The following 11 crystals of three elements were calculated with EAM in LAMMPS. The table gives their Debye temperature, maximum zone-centre phonon frequency without LO shift and elastic constant C44.

```
crystal    structure  elastic Debye temperature (K)  max. phonon at Γ, no LO shift (cm⁻¹)  C44 (GPa)
AlNi6Pt       P4/mmm                          352.4                                333.79      83.97
Fe2Ni3Au3      P-4m2                          233.2                                223.84      58.27
TaPtMo2     P4_2/mmc                          335.3                                322.44      76.96
Co6PdPt       P4/mmm                          329.8                                278.34      89.86
Co3Ni3Pt         R3m                          350.1                                308.62      57.42
Co2CuAg        P-6m2                          312.4                                270.32      41.31
FeNi2Pd       I4/mmm                          329.0                                270.11      82.80
TiAlAg          P3m1                          256.7                                243.99      16.10
Ti2AlCu         P3m1                          330.6                                284.24      25.29
Fe2PdPt       I4/mmm                          293.4                                247.44      91.55
Co5CuPt2        P3m1                          293.0                                310.83      51.82
```

In general, a higher maximum zone-centre phonon frequency without LO shift goes with a higher Debye temperature in this table. One exception is Co5CuPt2 compared with Co6PdPt. Its maximum zone-centre phonon frequency without LO shift of 310.83 cm⁻¹ exceeds the 278.34 cm⁻¹ of Co6PdPt, while its Debye temperature of 293.0 K is lower than the 329.8 K of Co6PdPt. At 352.4 K, the Debye temperature of AlNi6Pt is the highest in the set. The Debye temperature of Fe2Ni3Au3, 233.2 K, is the lowest.